# Results for maximum atomic spin moment and density of states near the Fermi level of films that contain iron

The table lists the maximum atomic spin moment and density of states near the Fermi level of 15 films that contain iron, as calculated with r2SCAN in the unnamed code.

| crystal | crystal structure | film | max. spin moment of an atom (μB) | DOS within 0.2 eV of the Fermi level (states/eV per atom) |
|---|---|---|---|---|
| Sr2FeCuSO3(100) | P4/nmm | 5.8 Å | 3.9 | 0.078 |
| Mn4Fe4N(111) | – | 8 Å, Fe at the surface | 3.5 | 0.862 |
| FeRu2Pb(110) | Heusler | 11.0 Å | 3.4 | 0.675 |
| FeNi3(311) | Cu3Au type | 6.3 Å | 3.3 | 0.710 |
| Fe2Co3Ge(10-10) | P-3m1 | 10.3 Å | 3.3 | 0.350 |
| FeNi(001) | Pmma | 17.2 Å | 3.2 | 0.570 |
| Fe6Co5Ni(010) | Cmmm | 11.9 Å | 3.1 | 0.532 |
| FeCo(110) | – | 10 Å, Fe at the surface | 3.1 | 0.410 |
| GaFe3(311) | Cu3Au type | 4.3 Å | 3.0 | 0.576 |
| ZrFe6Ge4(0001) | R-3m | 13.1 Å | 3.0 | 0.442 |
| Fe2Co3(0001) | – | 10 Å, Fe at the surface | 2.9 | 0.990 |
| FeCo8Ni3(10-10) | P-31m | 7.4 Å | 2.9 | 0.893 |
| FeSn(10-11) | P6/mmm | 5.2 Å | 2.8 | 0.677 |
| AlGaFe3(10-11) | R-3m | 8.3 Å | 2.7 | 0.526 |
| Zr3FeCo2B3C3(100) | – | 10 Å, Fe at the surface | 2.7 | 0.401 |

No clear relation between the density of states near the Fermi level and the maximum atomic spin moment is seen in this table.